## Calculated distance to the site's neighbours and change in volume per atom of point defects in crystals that contain titanium

The distance to the site's neighbours and change in volume per atom shown here for 8 point defects in crystals that contain titanium come from PBEsol calculations run in VASP.

| crystal | crystal structure | defect | mean distance to neighbours (Å) | change in volume (%) |
|---|---|---|---|---|
| TiSi2 | Cmcm | 25% Sb | 3.048 | 14.8 |
| TiN | rock salt | 25% Zr | 2.158 | 8.0 |
| Zr2TiPtSi4 | Pm | 25% As, −2% biaxial strain in the (001) plane | 2.849 | 4.1 |
| TiH2 | fluorite | Sn-doped, cell of 48 atoms | 2.544 | 2.8 |
| TiNiSi2 | P4/mmm | Zr-doped, cell of 32 atoms | 2.692 | 1.9 |
| Ti2CuS4 | spinel | 12.5% As | 2.458 | 1.8 |
| TiO2 | P4_2/mnm | Ga-doped, cell of 24 atoms | 1.983 | 0.0 |
| TiNbO4 | Imm2 | 25% N | 1.963 | −1.4 |

Among these, TiSi2 with 25% Sb has the largest change in volume per atom (14.8 %) and TiNbO4 with 25% N has the smallest change in volume per atom (−1.4 %). Crystals with a larger change in volume per atom tend to have a larger distance to the site's neighbours as well. Compare TiN with 25% Zr with Zr-doped TiNiSi2. Although the change in volume per atom of TiN with 25% Zr is larger (8.0 % against 1.9 %), its distance to the site's neighbours is smaller, at 2.158 Å against 2.692 Å. For the 3 crystals that contain silicon, the mean change in volume per atom comes to 6.9 %. The remaining crystals average 2.2 %.